### Computed mean nearest-neighbour distance and formation energy across crystals of two elements

For 14 crystals of two elements, the mean nearest-neighbour distance and formation energy were calculated with PET-OMAD-S, using UPET 0.3.1, and the results are collected in the table.

| crystal | mean nearest-neighbour distance (Å) | formation energy (eV/atom) |
|---|---|---|
| SnC (P6_3mc) | 2.18 | 0.76 |
| Be3In (P-6m2) | 2.38 | 0.63 |
| IrMo (CsCl type) | 2.69 | 0.33 |
| K3Ag (Cu3Au type) | 3.98 | 0.19 |
| Ge9Pb (C2) | 2.66 | 0.18 |
| AlIn3 (Cu3Au type) | 3.21 | 0.11 |
| GaRu3 (P6_3/mmc) | 2.63 | 0.05 |
| W4Mo (Fmmm) | 2.72 | 0.00 |
| Cs3Rb (Fm-3m) | 5.04 | -0.01 |
| SnP (P-3m1) | 2.41 | -0.02 |
| Nb3Te4 (P6_3/m) | 2.79 | -0.48 |
| OsP2 (Pnnm) | 2.28 | -0.59 |
| RuS2 (Pnnm) | 2.26 | -0.68 |
| TiSe (NiAs type) | 2.57 | -1.20 |

The mean nearest-neighbour distance spans from 2.18 Å for SnC to 5.04 Å for Cs3Rb. The mean nearest-neighbour distance and the formation energy show no clear relation in this table.